Table of density of states near the Fermi level and work function for films that contain tungsten

Please find below the density of states near the Fermi level and work function of 11 films that contain tungsten, which I calculated with PBE in CP2K. All structures had first been relaxed with PBEsol, and the calculations were made on those.

```
crystal         crystal structure    film  DOS within 0.2 eV of the Fermi level (states/eV per atom)  work function (eV)
WMoN(110)                  I4_1md   6.0 Å                                                       0.81                 4.2
WMo(010)                     Imma   8.9 Å                                                       0.78                 4.8
WPb2(0001)                 P6_222  10.1 Å                                                       0.77                 4.2
Ta2WSi6(001)                 C222   6.5 Å                                                       0.77                 4.1
TiWN2(11-20)                P-6m2   5.7 Å                                                       0.76                 4.2
RuWO4(100)                   Cmmm   6.8 Å                                                       0.63                 5.6
CoW2B2(100)                  Immm   7.9 Å                                                       0.63                 4.7
WC(001)                      Cmcm   5.9 Å                                                       0.50                 4.3
Nb2RuWN3(100)                Imm2  10.5 Å                                                       0.49                 3.7
W3Mo2Si10(100)               C2/m   8.3 Å                                                       0.45                 4.5
WO2(001)                   rutile   6.7 Å                                                       0.16                 3.9
```

There is no evident connection between the density of states near the Fermi level and the work function among these crystals. Of the crystals in the table, RuWO4(100) has the largest work function, at 5.6 eV, and Nb2RuWN3(100) has the smallest work function, at 3.7 eV.